## Crystals that contain cobalt and their formation energy, Fermi velocity and maximum atomic spin moment

Each of the 8 crystals that contain cobalt below appears with its formation energy, Fermi velocity and maximum atomic spin moment, computed with PBE in CP2K 2026.2.

```
crystal      structure  formation energy (eV/atom)  mean Fermi velocity (×10⁵ m/s)  max. spin moment of an atom (μB)
AlCo2Ru        Heusler                       -0.15                            3.90                               1.6
FeCo2Ge        Heusler                       -0.14                            3.78                               3.1
CoIrSiGe          Pmm2                       -0.18                            3.71                               0.7
CoNiSiGe          P4mm                       -0.14                            3.63                               0.5
CoH          rock salt                        0.08                            3.54                               1.3
FeCo              R-3m                        0.06                            3.00                               2.6
Co2Si     antifluorite                       -0.13                            2.95                               0.4
CoNi2Pt           C2/m                       -0.05                            2.62                               1.8
```

At 0.08 eV/atom, the formation energy of CoH is the highest in the table, while CoIrSiGe has the lowest, -0.18 eV/atom. Crystals with a higher formation energy mostly have a lower Fermi velocity. For CoH and Co2Si, the tendency is reversed. Although CoH has the higher formation energy (0.08 eV/atom against -0.13 eV/atom), its Fermi velocity of 3.54 ×10⁵ m/s is higher than that of Co2Si, 2.95 ×10⁵ m/s. Averaged over the 3 crystals that contain germanium, the formation energy is -0.15 eV/atom, compared with -0.04 eV/atom for the rest.